Screening sheets that contain tellurium by work function and mean nearest-neighbour distance

This screening covered 9 sheets that contain tellurium. Their work function and mean nearest-neighbour distance were computed with rev-vdW-DF2 in VASP 6.6.1 and are collected in the table.

| crystal | form | work function (eV) | mean nearest-neighbour distance (Å) |
|---|---|---|---|
| ZrMoTe2Se2 | 2 layers | 5.01 | 2.6683 |
| Ga2GePbTe2 | 2 layers | 4.63 | 2.6256 |
| PtTe | turned 180°, Te over Te | 4.75 | 2.6201 |
| FeTe | single layer | 4.48 | 2.5504 |
| TaCrTe4 | single layer | 4.84 | 2.7109 |
| FeBiSbTe4 | 2 layers | 4.60 | 2.9306 |
| ZrTe5 | single layer | 4.59 | 2.9086 |
| Ga2TeSe2 | 2 layers | 5.50 | 2.6126 |
| Ni2SbTe2 | single layer | 4.89 | 2.5756 |

No clear relation between mean nearest-neighbour distance and work function shows up in this table. Of all the crystals in the table, Ga2TeSe2 has the largest work function (5.50 eV) and FeTe has the smallest work function (4.48 eV).